### A comparison of change in volume per atom, maximum gap near the Fermi level and substitution energy in phosphorus-doped crystals

The table gives calculated values of the change in volume per atom, maximum gap near the Fermi level and substitution energy for 9 phosphorus-doped crystals. The calculations were done in GPAW 26.7.0 with PBEsol.

| crystal | crystal structure | defect | change in volume (%) | max. gap near the Fermi level (eV) | substitution energy (eV) |
|---|---|---|---|---|---|
| La2O3 | P-3m1 | P-doped, +1.5% biaxial strain in the (0001) plane, cell of 30 atoms | 3.54 | 2.258 | 5.60 |
| Al4C3 | R-3m | P-doped, +1.5% biaxial strain in the (0001) plane, cell of 28 atoms | 2.10 | 1.052 | 1.49 |
| SiGe3 | P-4m2 | P-doped, cell of 32 atoms | 0.44 | 0.253 | 0.51 |
| BAs | zinc blende | P-doped, cell of 54 atoms | −0.59 | 1.076 | −0.73 |
| SiGe | Pmma | P-doped, cell of 32 atoms | −0.64 | 0.280 | 0.38 |
| Si7Ge | P-43m | P-doped, cell of 32 atoms | −0.78 | 0.279 | 0.19 |
| Ge6Te3SeS2 | P1 | P-doped, cell of 24 atoms | −1.60 | 0.302 | 0.75 |
| Ca4SiGe | P4/mmm | P-doped, cell of 24 atoms | −1.89 | 0.394 | −1.05 |
| Al4SbAs3 | P-43m | P-doped, cell of 32 atoms | −2.28 | 0.884 | −1.11 |

Of the crystals in the table, P-doped La2O3 has the highest substitution energy, at 5.60 eV, and P-doped Al4SbAs3 has the lowest substitution energy, at −1.11 eV. There is a general tendency for the substitution energy and the change in volume per atom to rise together, so a higher substitution energy usually comes with a larger change in volume per atom. P-doped Ge6Te3SeS2 departs from this tendency: its substitution energy is higher than that of P-doped BAs (0.75 eV against −0.73 eV), yet its change in volume per atom is smaller (−1.60 % against −0.59 %).

Here the defects carry no charge, and the energies assume that atoms are exchanged with the pure elements.